**Results for crystals of space group P-6m2, shear modulus and mean nearest-neighbour distance**

Here are calculated values for 13 crystals of space group P-6m2, covering shear modulus and mean nearest-neighbour distance, obtained with PET-OMat-S using UPET.

```json
[
  {"crystal": "Cr5W2N7", "shear modulus (GPa)": 160.60, "mean nearest-neighbour distance (Å)": 2.072},
  {"crystal": "Zr3W2N5", "shear modulus (GPa)": 169.30, "mean nearest-neighbour distance (Å)": 2.222},
  {"crystal": "ZrTa4N5", "shear modulus (GPa)": 198.21, "mean nearest-neighbour distance (Å)": 2.233},
  {"crystal": "TaNb4C5", "shear modulus (GPa)": 85.77, "mean nearest-neighbour distance (Å)": 2.278},
  {"crystal": "Ta6VSiC4", "shear modulus (GPa)": 93.83, "mean nearest-neighbour distance (Å)": 2.294},
  {"crystal": "Zr5C2N3", "shear modulus (GPa)": 61.76, "mean nearest-neighbour distance (Å)": 2.338},
  {"crystal": "Nb4BP2N", "shear modulus (GPa)": 101.55, "mean nearest-neighbour distance (Å)": 2.339},
  {"crystal": "GdYN2", "shear modulus (GPa)": 43.53, "mean nearest-neighbour distance (Å)": 2.340},
  {"crystal": "Fe2SiGe", "shear modulus (GPa)": 87.49, "mean nearest-neighbour distance (Å)": 2.409},
  {"crystal": "NaScNi4Si2", "shear modulus (GPa)": 40.98, "mean nearest-neighbour distance (Å)": 2.441},
  {"crystal": "NbCo4W", "shear modulus (GPa)": 98.56, "mean nearest-neighbour distance (Å)": 2.468},
  {"crystal": "Cu6PtRh", "shear modulus (GPa)": 51.52, "mean nearest-neighbour distance (Å)": 2.595},
  {"crystal": "Sc2TlBi3", "shear modulus (GPa)": 4.49, "mean nearest-neighbour distance (Å)": 3.059}
]
```

Looking at the shear modulus, the extremes are ZrTa4N5 at 198.21 GPa and Sc2TlBi3 at 4.49 GPa. Crystals with a higher shear modulus tend to have a smaller mean nearest-neighbour distance, though the trend is not strict. This does not hold for NbCo4W and Zr5C2N3: the shear modulus of NbCo4W is higher (98.56 GPa compared with 61.76 GPa), but its mean nearest-neighbour distance is larger, 2.468 Å against 2.338 Å. Averaged over the 3 entries that contain zirconium, the shear modulus is 143.09 GPa, while the remaining crystals average 76.83 GPa.